Below are the product of resistivity and mean free path, density and mean nearest-neighbour distance of 8 crystals of space group I4/mmm. They were calculated with Quantum ESPRESSO 7.5, using PBEsol.

| crystal | resistivity × mean free path (×10⁻¹⁶ Ω m²) | density (g/cm³) | mean nearest-neighbour distance (Å) |
|---|---|---|---|
| CuAu2 | 8.6 | 16.763 | 2.67 |
| AlAu2 | 10.9 | 14.464 | 2.72 |
| HfRu2Si2 | 13.3 | 9.582 | 2.47 |
| BaRh2P2 | 13.6 | 6.997 | 2.54 |
| SrRh2P2 | 13.9 | 6.619 | 2.51 |
| LaRu2Ge2 | 16.2 | 8.821 | 2.60 |
| Al3Ru2 | 16.7 | 6.989 | 2.54 |
| CaRh2P2 | 20.3 | 6.682 | 2.45 |

As a tendency, the product of resistivity and mean free path was smaller for crystals with a higher density. Al3Ru2 was an exception when compared with SrRh2P2. Its density was higher, 6.989 g/cm³ against 6.619 g/cm³, and yet its product of resistivity and mean free path was larger, 16.7 ×10⁻¹⁶ Ω m² against 13.9 ×10⁻¹⁶ Ω m². Of all entries, the product of resistivity and mean free path of CaRh2P2 was largest (20.3 ×10⁻¹⁶ Ω m²), and that of CuAu2 was smallest (8.6 ×10⁻¹⁶ Ω m²). A similar density did not mean a similar product of resistivity and mean free path: SrRh2P2 and CaRh2P2 had 6.619 g/cm³ and 6.682 g/cm³, yet 13.9 ×10⁻¹⁶ Ω m² and 20.3 ×10⁻¹⁶ Ω m². For CaRh2P2 20.3 ×10⁻¹⁶ Ω m², SrRh2P2 13.9 ×10⁻¹⁶ Ω m², BaRh2P2 13.6 ×10⁻¹⁶ Ω m², in which one element moved down its group, the product of resistivity and mean free path went down at every step.